# Density and lattice parameter a of crystals of space group P6_3/mmc

For 7 crystals of space group P6_3/mmc, the table gives the density and lattice parameter a as calculated in Quantum ESPRESSO 7.5 at the PW91 level. The mean atomic mass is not a calculated result. It follows directly from the formula.

| crystal | density (g/cm³) | mean atomic mass (u) | a (Å) |
|---|---|---|---|
| Ag | 10.1 | 107.87 | 2.914 |
| CsLuS2 | 5.6 | 93.00 | 4.009 |
| Ti2InC | 6.1 | 55.64 | 3.144 |
| Ti2GaC | 5.3 | 44.37 | 3.079 |
| Ti2AlC | 4.0 | 33.68 | 3.068 |
| Si | 2.3 | 28.09 | 3.851 |
| LiMg2 | 1.4 | 18.52 | 3.159 |

The density and the mean atomic mass tend to rise together: a higher density usually comes with a higher mean atomic mass. Ti2InC and CsLuS2 go against this tendency. Ti2InC has the higher density (6.1 g/cm³ against 5.6 g/cm³), yet its mean atomic mass is lower: 55.64 u against 93.00 u. Comparing CsLuS2 with Ti2InC, the heavier atoms point to a higher density for CsLuS2. The larger volume per atom of CsLuS2, 27.8 Å³ against 15.2 Å³, reverses this and makes CsLuS2 the less dense crystal.